Each row of the table is one of 6 point defects in crystals that contain mercury, and the columns give the distance to the site's neighbours and change in volume per atom. These numbers were not measured but calculated, with rev-vdW-DF2 in VASP.

| crystal | crystal structure | defect | mean distance to neighbours (Å) | change in volume (%) |
|---|---|---|---|---|
| Tl2HgC2 | P-3m1 | 25% Au | 2.192 | -0.8 |
| HgS | P3_221 | 8.33% Al | 2.275 | -3.7 |
| ZnCdHgS3 | C2 | Li-doped, cell of 24 atoms | 2.497 | -0.7 |
| HgSe | P3_221 | Ge-doped, cell of 24 atoms | 2.580 | -0.8 |
| HgPbS2 | R3m | 12.5% As | 2.632 | 1.1 |
| CdHgPCl | Pmm2 | 12.5% Te | 2.827 | 2.6 |

There is a tendency in the table: where the change in volume per atom is larger, the distance to the site's neighbours is usually larger as well. It is a tendency, not a strict law, so some crystals may not follow it. Tl2HgC2 with 25% Au does not follow this pattern. Its change in volume per atom of -0.8 % is larger than the -3.7 % of HgS with 8.33% Al, yet its distance to the site's neighbours, 2.192 Å, is smaller than that of HgS with 8.33% Al (2.275 Å).